## Crystals that contain lead and their calculated Young's modulus, elastic constant C12, static permittivity and Poisson's ratio

For 9 crystals that contain lead, the table gives the Young's modulus, elastic constant C12, static permittivity and Poisson's ratio as obtained from PBE calculations carried out with VASP. Whether each of these crystals can be made is a question these calculations do not answer, and some of them exist only on paper.

```
crystal	Young's modulus (GPa)	C12 (GPa)	static relative permittivity	Poisson's ratio
Cs2PbF6 (Fm-3m)	12	8.7	8	0.3345
Sr3PbF8 (Pm-3m)	76	42.7	11	0.3075
LiPbBO4 (I-4)	88	44.5	11	0.2952
Ca3PbF8 (Pm-3m)	84	44.2	12	0.3134
Sr2TiPbO6 (P4mm)	107	70.7	31	0.2759
PbF2 (fluorite)	62	49.6	33	0.3475
Ba2HfPbO6 (Fm-3m)	192	74.7	45	0.2550
SnPbBi2O6 (R-3)	81	62.5	55	0.2779
TiSnPb2O6 (P4mm)	78	92.1	58	0.3156
```

The highest static permittivity in the table belongs to TiSnPb2O6 (58), the lowest to Cs2PbF6 (8). On the whole, the elastic constant C12 is higher where the static permittivity is higher. Ca3PbF8 and LiPbBO4 go against this trend. Ca3PbF8 has the higher static permittivity of the two (12 against 11), yet its elastic constant C12, 44.2 GPa, is lower than that of LiPbBO4, 44.5 GPa. Taking the 5 crystals that contain oxygen as one group and the rest as another, the mean static permittivity comes to 40 and 16.